The table lists the net spin moment per atom, density and mean nearest-neighbour distance of 7 crystals that contain tin, calculated with PBEsol in the unnamed code.

| crystal | structure | net moment per atom (μB) | density (g/cm³) | mean nearest-neighbour distance (Å) |
|---|---|---|---|---|
| EuAu2Sn | Heusler | 1.70 | 12.708 | 3.0439 |
| VMn2Sn | Heusler | 0.24 | 8.858 | 2.5722 |
| MnCu2SnS4 | I-4 | 0.62 | 4.540 | 2.3043 |
| Sr3ZrRuSnO9 | P3m1 | 0.13 | 6.064 | 2.1512 |
| Sr2RuSnO6 | P4/mmm | 0.06 | 6.456 | 2.1403 |
| TiSi2SnC2 | Imm2 | 0.17 | 4.638 | 2.0480 |
| CuSnF6 | P-1 | 0.12 | 4.527 | 1.9310 |

In most cases, the crystal with the larger net spin moment per atom also has the larger mean nearest-neighbour distance. This does not hold for MnCu2SnS4 and VMn2Sn. The net spin moment per atom of MnCu2SnS4, 0.62 μB, exceeds the 0.24 μB of VMn2Sn, but the mean nearest-neighbour distance of MnCu2SnS4 is smaller: 2.3043 Å against 2.5722 Å. Mean nearest-neighbour distance: maximum 3.0439 Å (EuAu2Sn), minimum 1.9310 Å (CuSnF6).